In the table, 10 films that contain ruthenium are listed together with their maximum atomic spin moment and density of states near the Fermi level, obtained from r2SCAN calculations performed in VASP. Prior to these calculations, the structures had been relaxed using PBEsol.

| crystal | crystal structure | film | max. spin moment of an atom (μB) | DOS within 0.2 eV of the Fermi level (states/eV per atom) |
|---|---|---|---|---|
| Fe5Co3Ru2(110) | – | 10 Å, Ru at the surface | 3.1 | 0.6 |
| Co3Ni2Ru(110) | Pmmm | 4.1 Å | 2.0 | 0.9 |
| FePt2Ru(110) | – | 8 Å, Ru at the surface | 3.2 | 0.7 |
| Ni3Cu2Ru(11-20) | – | 7 Å, Ru at the surface | 2.1 | 0.9 |
| FeNi2Ru(001) | – | 8 Å, Ru at the surface | 2.9 | 0.9 |
| Co3IrRu(110) | I4mm | 5.5 Å | 2.0 | 1.0 |
| CoRu(11-20) | R-3m | 5.2 Å | 1.9 | 1.2 |
| V3CoRu2(110) | – | 13 Å, Co at the surface | 1.6 | 1.0 |
| CoRu3(001) | C2/m | 9.1 Å | 1.7 | 1.1 |
| Co2Ru(100) | – | 9 Å, Co at the surface | 2.0 | 1.2 |

When the crystals are compared in pairs, the one with the larger maximum atomic spin moment usually has the lower density of states near the Fermi level. Compare Co2Ru(100) and V3CoRu2(110): the maximum atomic spin moment is larger for Co2Ru(100) (2.0 μB against 1.6 μB), whereas the density of states near the Fermi level of Co2Ru(100) is higher (1.2 states/eV per atom against 1.0 states/eV per atom). This does not follow the tendency. The maximum atomic spin moments range from 1.6 μB for V3CoRu2(110) to 3.2 μB for FePt2Ru(110).